## Computed values for films that contain oxygen: surface energy, ionisation energy, electron affinity and minimum direct gap

The table below lists the calculated surface energy, ionisation energy, electron affinity and minimum direct gap of 11 films that contain oxygen, obtained with PBEsol in Quantum ESPRESSO 7.5.

```
crystal          crystal structure   film  surface energy (J/m²)  ionisation energy (eV)  electron affinity (eV)  minimum direct gap (eV)
MgNb2O5(001)                  Cmcm  4.9 Å                   0.69                    5.12                   3.845                     1.27
MgZnO2(010)                 Pmc2_1  5.6 Å                   1.24                    5.45                   3.358                     2.10
ScAlMgO4(11-20)                R3m  4.9 Å                   1.46                    5.49                   2.084                     3.43
Mg3Zn2HgO6(100)                 C2  9.8 Å                   1.11                    5.91                   4.619                     1.39
GaAgO2(110)                  I-42d  5.4 Å                   1.00                    6.01                   5.054                     1.10
MgSiO3(001)                   C2/c  9.8 Å                   1.12                    6.20                   3.140                     3.20
HfO2(100)                 I4_1/amd  6.0 Å                   1.14                    6.47                   2.498                     4.17
TaAlO4(001)                   P2/c  7.3 Å                   1.70                    6.65                   3.652                     3.00
ZrTiO4(100)                 Pmn2_1  7.8 Å                   0.48                    7.37                   3.507                     3.87
GeSnO4(001)                P-42_1m  6.1 Å                   1.18                    7.90                   6.545                     1.39
SiO2(100)                   Pna2_1  5.1 Å                   0.70                    8.40                   2.750                     5.65
```

Looking down the table, the crystals with a larger electron affinity mostly show a smaller minimum direct gap. Still, there are departures from the trend, such as ZrTiO4(100) and MgSiO3(001). Here ZrTiO4(100) has the larger electron affinity, at 3.507 eV against 3.140 eV, while its minimum direct gap is larger, at 3.87 eV against 3.20 eV. Among these crystals, SiO2(100) has the largest minimum direct gap at 5.65 eV, while GaAgO2(110) has the smallest at 1.10 eV.